**Results for crystals of space group Cmc2_1: minimum direct gap and mean nearest-neighbour distance**

For 11 crystals of space group Cmc2_1 we calculated minimum direct gap and mean nearest-neighbour distance with PBEsol, using VASP 6.6.1, and collected the results in the table. The mean atomic mass is not a result of the calculations. It follows directly from the formula.

| crystal | minimum direct gap (eV) | mean atomic mass (u) | mean nearest-neighbour distance (Å) |
|---|---|---|---|
| BaSr2Sb2 | 0.539 | 111 | 3.3034 |
| Ba2CdAs2 | 0.411 | 107 | 2.9391 |
| Rb2Se3 | 0.883 | 82 | 2.8044 |
| MgZn2Te3 | 1.517 | 90 | 2.6538 |
| Zn2CdSe3 | 0.960 | 80 | 2.4757 |
| Ag5SbS4 | 0.630 | 79 | 2.4737 |
| Ag5AsS4 | 0.695 | 74 | 2.3978 |
| Ag5PS4 | 0.735 | 70 | 2.3428 |
| Ga3SbN2 | 1.103 | 60 | 2.0934 |
| MgGeO2 | 2.364 | 32 | 1.9325 |
| B2O3 | 8.677 | 14 | 1.4286 |

The mean nearest-neighbour distance ranges from 1.4286 Å for B2O3 up to 3.3034 Å for BaSr2Sb2. There is a tendency for the mean nearest-neighbour distance to be larger in crystals whose mean atomic mass is higher. An exception appears with MgZn2Te3 (mean atomic mass 90 u, mean nearest-neighbour distance 2.6538 Å) and Rb2Se3 (mean atomic mass 82 u, mean nearest-neighbour distance 2.8044 Å): the crystal with the higher mean atomic mass, MgZn2Te3, has the smaller mean nearest-neighbour distance. The mean nearest-neighbour distance grows steadily along Ag5PS4 2.3428 Å, Ag5AsS4 2.3978 Å, Ag5SbS4 2.4737 Å, where a single element is replaced by the next one down its group.